A table of crystals that contain silver with their elastic constant C33 and density

Let us work through a set of 14 crystals that contain silver. Their elastic constant C33 and density were calculated with UPET 0.3.1 at the PET-MAD-S 1.6 level and are listed below.

\begin{tabular}{lrrr}
\hline
crystal & structure & C33 (GPa) & density (g/cm³) \\
\hline
Cs2AgBiSb2 & P-4m2 & 29 & 5.736 \\
NaAgCl2 & R-3m & 49 & 3.826 \\
BaAgBi & P6\_3/mmc & 52 & 7.535 \\
Ca4Li2CdAg & R-3m & 55 & 2.962 \\
SrAgHSe & P4/nmm & 59 & 5.728 \\
AlGaAg2Te4 & P3m1 & 78 & 5.450 \\
BeAg2SnSe4 & I-42m & 85 & 5.590 \\
KAgF2 & P-3m1 & 106 & 4.613 \\
AgAuSn & R3m & 136 & 11.494 \\
NaSc2AgTe3Se & P4/mmm & 141 & 5.513 \\
YAgGe & P-62m & 145 & 7.219 \\
Al3CuAg & P3m1 & 153 & 5.179 \\
Li4AgF5 & R-3m & 163 & 4.160 \\
AgIr2W & P4/mmm & 288 & 18.240 \\
\hline
\end{tabular}

If we sort the crystals by density, the elastic constant C33 values come out in no recognisable order. The density ranges from 2.962 g/cm³ for Ca4Li2CdAg up to 18.240 g/cm³ for AgIr2W.